Calculated values of work function and surface energy are given for 18 films with (10-10) faces that contain carbon. The calculations used PBE in Quantum ESPRESSO 7.5.

```
crystal              crystal structure    film  work function (eV)  surface energy (J/m²)
Ti3CN2(10-10)                    P-3m1   5.2 Å                 3.8                   2.98
ScNbInC(10-10)                  P6_3mc  11.3 Å                 3.4                   2.05
SiSnC2(10-10)                   P6_3mc   8.7 Å                 4.8                   1.59
Hf2TiCN2(10-10)                  P-3m1  11.0 Å                 3.7                   2.73
Zr2BC(10-10)                      R-3m   4.8 Å                 3.5                   2.49
TiVC2(10-10)                      R-3m   4.3 Å                 4.3                   3.81
TiMoC2(10-10)                     R-3m   3.5 Å                 3.9                   2.63
Zr2CN(10-10)                      R-3m   5.7 Å                 3.7                   3.10
LiC6(10-10)                     P6/mmm   7.5 Å                 5.5                   3.66
TiAlC2(10-10)                     R-3m   4.4 Å                 3.7                   2.28
Nb2C(10-10)                  CdI2 type   5.4 Å                 3.4                   3.01
Zr3HfNb2C3N3(10-10)               P31m  14.3 Å                 3.5                   2.81
V3CN2(10-10)                     P-3m1   7.6 Å                 4.2                   2.11
TaSiC2(10-10)                   P6_3mc  13.9 Å                 4.0                   1.50
Ta2NbC3(10-10)                   P-3m1   5.5 Å                 4.3                   3.24
Nb2CO(10-10)                      R-3m   5.5 Å                 4.5                   1.93
WMoC2(10-10)                     P-3m1  10.1 Å                 4.6                   2.32
HfTi2C3(10-10)                   P-3m1   5.5 Å                 4.2                   3.95
```

The work function does not follow the surface energy in any clear way here. Values of surface energy range from 1.50 J/m² for TaSiC2(10-10) to 3.95 J/m² for HfTi2C3(10-10). With surface energy values of 2.28 J/m² and 2.32 J/m², TiAlC2(10-10) and WMoC2(10-10) are nearly matched, while their work function values of 3.7 eV and 4.6 eV are not.